Poisson's ratio and shear modulus of crystals that contain barium

Here we compare 9 crystals that contain barium. For each, the table gives the Poisson's ratio and shear modulus. These were calculated with PBEsol, using the unnamed plane-wave code.

| crystal | Poisson's ratio | shear modulus (GPa) |
|---|---|---|
| BaAg2GeSe4 (I222) | 0.3365 | 14.34 |
| BaCd2Sb2 (P-3m1) | 0.3278 | 16.20 |
| Ba3Bi2O6 (I4/mmm) | 0.3145 | 32.99 |
| Ba2ZrRuO6 (Fm-3m) | 0.2688 | 96.97 |
| BaCd2As2 (P-3m1) | 0.2641 | 28.85 |
| BaSrTiNbO6 (Pmmm) | 0.2609 | 103.89 |
| Ba2RuSnO6 (Fm-3m) | 0.2550 | 91.58 |
| Ba2TaAlO6 (Fm-3m) | 0.2516 | 104.63 |
| Ba2ScSbO6 (P4/mmm) | 0.2288 | 94.30 |

Ba2TaAlO6 has the highest shear modulus here, 104.63 GPa. BaAg2GeSe4 has the lowest, 14.34 GPa. The shear modulus and the Poisson's ratio tend to move in opposite directions. A higher shear modulus mostly comes with a lower Poisson's ratio.

An exception appears with Ba2ZrRuO6 and Ba2RuSnO6. Of the two, Ba2ZrRuO6 has the higher shear modulus: 96.97 GPa versus 91.58 GPa. Its Poisson's ratio, however, is higher: 0.2688 versus 0.2550. Consider the 6 crystals that contain oxygen. Their shear modulus averages 87.39 GPa. For all other crystals, the average is 19.80 GPa.